Calculated values of the distance to the site's neighbours and change in volume per atom are reported here for 9 point defects in crystals that contain arsenic. All calculations used PBEsol as implemented in GPAW 26.7.0.

| crystal | crystal structure | defect | mean distance to neighbours (Å) | change in volume (%) |
|---|---|---|---|---|
| Al3Ga2As5 | R3m | Si-doped, cell of 30 atoms | 2.399 | −0.1 |
| GaInAs2 | R3m | 14.3% Zn, −1% biaxial strain in the (0001) plane | 2.421 | −1.0 |
| AlAs | wurtzite | 25% Ge | 2.477 | 2.0 |
| GaAs | zinc blende | 12.5% Ge | 2.512 | 1.8 |
| Al2In2AsN3 | Pm | Te-doped, cell of 32 atoms | 2.632 | 2.3 |
| AlInAs2 | R3m | 12.5% Sn | 2.665 | 2.7 |
| AlIn2SbAs2 | Imm2 | Pb-doped, cell of 30 atoms | 2.763 | 1.6 |
| CdAs2 | I4_122 | 25% Bi | 2.862 | 6.5 |
| GaMoAs | I4mm | 20% Pb | 3.097 | 9.8 |

Among the crystals listed, GaMoAs with 20% Pb has the largest distance to the site's neighbours (3.097 Å) and Si-doped Al3Ga2As5 the smallest (2.399 Å). Crystals with a larger distance to the site's neighbours tend to have a larger change in volume per atom as well. The tendency does not hold for Pb-doped AlIn2SbAs2 and AlAs with 25% Ge. Although Pb-doped AlIn2SbAs2 has a larger distance to the site's neighbours (2.763 Å, against 2.477 Å for AlAs with 25% Ge), its change in volume per atom of 1.6 % is smaller than the 2.0 % of AlAs with 25% Ge.